### Computed minimum direct gap, density and lattice parameter a across crystals of space group R3c

For 7 crystals of space group R3c, the minimum direct gap, density and lattice parameter a were calculated with LDA using GPAW, and the table gives the results. Of the quantities shown, the mean atomic mass is the one set by the formula alone.

```
crystal,minimum direct gap (eV),density (g/cm³),a (Å),mean atomic mass (u)
NaBiO3,0.718,7.325,5.605,56.0
NaSbO3,1.668,5.777,5.395,38.5
AlBiS3,1.746,5.404,6.574,66.4
GaInO3,1.925,7.144,5.229,46.5
LiTaO3,3.860,7.664,5.093,47.2
ScGaO3,4.055,5.201,5.137,32.5
LuAlO3,5.279,8.500,5.179,50.0
```

At 6.574 Å, the lattice parameter a of AlBiS3 is the largest in the set, and at 5.093 Å, that of LiTaO3 is the smallest. In most pairs, the crystal with the larger minimum direct gap has the smaller lattice parameter a. Compare LuAlO3 with LiTaO3: the minimum direct gap is 5.279 eV against 3.860 eV, while the lattice parameter a is 5.179 Å against 5.093 Å, so LuAlO3 has the larger lattice parameter a despite the larger minimum direct gap.